The following table holds the defect formation energy and maximum shift of a host atom of 14 nitrogen interstitials in crystals that contain titanium. Each value was obtained from a MACE-MPA-0 calculation in MACE.

| crystal | crystal structure | defect | defect formation energy (eV) | max. shift of a host atom (Å) |
|---|---|---|---|---|
| ZrTiN2 | R-3m | N interstitial, cell of 29 atoms | 3.193 | 0.602 |
| Ti3CN2 | P-3m1 | N interstitial, cell of 25 atoms | 2.934 | 0.340 |
| TiTaC2 | R-3m | N interstitial, cell of 29 atoms | 2.804 | 0.157 |
| HfTiC2 | R-3m | N interstitial, cell of 29 atoms | 2.319 | 0.261 |
| Hf7TiC4N4 | Pmm2 | N interstitial, cell of 33 atoms | 2.263 | 0.478 |
| HfTi2CN2 | P-3m1 | N interstitial, cell of 25 atoms | 2.177 | 0.185 |
| Ti2CN | Pmm2 | N interstitial, cell of 33 atoms | 0.236 | 1.142 |
| TiSi | Cmmm | N interstitial, cell of 33 atoms | -0.743 | 0.411 |
| TiAl6Mo | C2/m | N interstitial, cell of 25 atoms | -0.944 | 0.104 |
| TiTaAl6 | P4/mmm | N interstitial, cell of 33 atoms | -1.215 | 0.111 |
| HfTiN | Pmn2_1 | N interstitial, cell of 25 atoms | -3.124 | 0.113 |
| Ti7TaC4 | R3m | N interstitial, cell of 25 atoms | -3.763 | 0.072 |
| Ti5Ge3 | P6_3/mcm | N interstitial, cell of 33 atoms | -3.770 | 0.136 |
| Ti | fcc | N interstitial, cell of 28 atoms | -4.101 | 0.030 |

The maximum shift of a host atom ranges from 0.030 Å for the N interstitial in Ti to 1.142 Å for the N interstitial in Ti2CN. As a rule, a higher defect formation energy goes with a larger maximum shift of a host atom, though the rule need not hold for every pair. The tendency does not hold for the N interstitial in Ti3CN2 and the N interstitial in Ti2CN. Although the defect formation energy is higher for the N interstitial in Ti3CN2, at 2.934 eV compared with 0.236 eV, its maximum shift of a host atom of 0.340 Å is smaller than the 1.142 Å of the N interstitial in Ti2CN. The tendency also fails for the N interstitial in TiTaC2 and the N interstitial in TiSi. The defect formation energy is higher for the N interstitial in TiTaC2 (2.804 eV) than for the N interstitial in TiSi (-0.743 eV). The maximum shift of a host atom, by contrast, is smaller for the N interstitial in TiTaC2 (0.157 Å) than for the N interstitial in TiSi (0.411 Å). Of the crystals in the table, 6 contain nitrogen. Their maximum shift of a host atom averages 0.477 Å, against 0.160 Å for the others.

All defects considered here carry no charge. Their energies are given for exchange of atoms with the pure elements.